**Calculated volume per atom and Fermi velocity of crystals of two elements**

Calculations with MS0, carried out in VASP 6.6.1, yielded the volume per atom and Fermi velocity of the 8 crystals of two elements shown in the table.

| crystal | structure | volume per atom (Å³) | mean Fermi velocity (×10⁵ m/s) |
|---|---|---|---|
| GaIr | R-3m | 13.976 | 6.8 |
| TiAu | CsCl type | 17.040 | 4.1 |
| RuMo | CsCl type | 14.829 | 4.7 |
| VRu | CsCl type | 13.342 | 3.3 |
| ZrS | NiAs type | 17.683 | 4.2 |
| BaSi2 | CdI2 type | 25.643 | 5.5 |
| TiRu | CsCl type | 14.459 | 6.9 |
| VMo3 | Fm-3m | 14.967 | 6.7 |

The Fermi velocity and the volume per atom vary largely independently of each other in the table.